The data set covers 11 crystals of space group I-4. For each crystal it gives basal-plane lattice thermal conductivity at 300 K and longitudinal speed of sound, calculated with PET-MAD-S 1.6 using UPET 0.3.1.

```
crystal    basal-plane lattice thermal conductivity at 300 K (W/(m K))  longitudinal speed of sound (km/s)
Al4GaN5                                                            101                               9.706
Al4GaAs5                                                            43                               5.484
Al4GaP5                                                             40                               7.298
ScAl2InN4                                                           40                               7.890
Al4GaSb5                                                            33                               4.394
YAl2InN4                                                            22                               7.030
ZrHfGe2O8                                                           12                               7.066
LiAlGeO4                                                            10                               5.817
Al2HgS4                                                              3                               4.341
HgAl2Se4                                                             2                               3.585
Al2HgTe4                                                             2                               3.127
```

The mean basal-plane lattice thermal conductivity at 300 K is 54 W/(m K) for the 4 crystals that contain gallium. For the remaining crystals it is 13 W/(m K). The basal-plane lattice thermal conductivities at 300 K mostly follow the longitudinal speeds of sound. A crystal with a higher longitudinal speed of sound usually has a higher basal-plane lattice thermal conductivity at 300 K.

Compare ZrHfGe2O8 with Al4GaAs5. The longitudinal speed of sound of ZrHfGe2O8, 7.066 km/s, is higher than the 5.484 km/s of Al4GaAs5. The basal-plane lattice thermal conductivity at 300 K of ZrHfGe2O8, 12 W/(m K), is lower than the 43 W/(m K) of Al4GaAs5. This goes against the tendency. The tendency also fails for LiAlGeO4 and Al4GaSb5. LiAlGeO4 has the higher longitudinal speed of sound of the two, with 5.817 km/s compared to 4.394 km/s. Its basal-plane lattice thermal conductivity at 300 K of 10 W/(m K) is nevertheless lower than the 33 W/(m K) of Al4GaSb5.

Not every crystal listed here is known to be synthesizable. Some are hypothetical.